## Calculated volume per atom and band gap of crystals of 5 elements

Calculations with PBE in GPAW 26.7.0 provided the volume per atom and band gap of 10 crystals of 5 elements, which are presented in the following table.

```
crystal	volume per atom (Å³)	band gap (eV)
NaLiHf4Cu2Se10 (Amm2)	24.21	0.5
InTlCu2Se2S2 (C2)	24.19	0.0
Ba2ZrHfS3O3 (Cmmm)	20.40	1.0
CeYCu4Si2Ge2 (P4mm)	16.82	0.0
Zr2Ni2PtRuSi4 (C222)	14.89	0.0
BaCaZrSnO6 (F-43m)	14.24	3.9
BaSrScTaO6 (F-43m)	13.96	3.1
CoNi2PdSi2Ge2 (Pm)	13.59	0.0
TiTaVWC2 (Pm)	12.62	0.0
ZrHf2TiC2N2 (P3m1)	11.77	0.0
```

No consistent tendency in the band gap can be read from the volume per atom for this set of crystals. Taking separately the 3 crystals that contain copper, one finds a mean volume per atom of 21.74 Å³ for them and of 14.50 Å³ for the rest.

Since PBE usually gives slightly larger volumes than measured, the resulting densities are expected to be slightly too low.